### Computed density of states near the Fermi level and maximum atomic spin moment of point defects in crystals that contain iron

Here is a table of 15 point defects in crystals that contain iron with their density of states near the Fermi level and maximum atomic spin moment, all calculated with LDA in GPAW 26.7.0. All structures used here come from an earlier relaxation with PBEsol.

```
crystal    crystal structure                                       defect  DOS within 0.4 eV of the Fermi level (states/eV per atom)  max. spin moment of an atom (μB)
Fe                       fcc                 Fe vacancy, cell of 26 atoms                                                       1.64                               0.0
LiFeP                 P4/nmm                  P vacancy, cell of 23 atoms                                                       0.58                               1.4
Fe5Co3                 Im-3m  Fe vacancy (next to 8 Fe), cell of 31 atoms                                                       0.89                               2.6
FeCo               CsCl type                   Pb-doped, cell of 32 atoms                                                       1.05                               2.6
Li2Fe2AsP               P4mm           Li-on-P antisite, cell of 24 atoms                                                       0.57                               1.6
FeCo2B                  Pnma                                       25% Mn                                                       1.04                               2.3
Li2MnFeO4               Pmm2                                       25% Mg                                                       0.45                               3.6
Fe3Ge2                 P-6m2                                     16.7% Al                                                       0.84                               2.0
FeNi5Pt2              P4/mmm                                       20% Pd                                                       1.30                               2.8
Fe3Sn                  Fm-3m                   As-doped, cell of 32 atoms                                                       0.93                               2.5
FeGe                  P6/mmm                                     11.1% Si                                                       0.85                               1.3
Fe9Co7                 Pm-3m                   Pt-doped, cell of 32 atoms                                                       0.95                               2.6
GaFe3             Cu3Au type                                       25% Zn                                                       0.83                               2.2
Fe9CoPt2                P2/m                                     11.1% Mn                                                       1.01                               2.8
Fe3Pt             Cu3Au type                   Cu-doped, cell of 32 atoms                                                       1.34                               2.4
```

The largest maximum atomic spin moment in the table belongs to Li2MnFeO4 with 25% Mg (3.6 μB), and the smallest to the Fe vacancy in Fe (0.0 μB). The maximum atomic spin moment does not say much about the density of states near the Fermi level here. The two do not follow any clear pattern.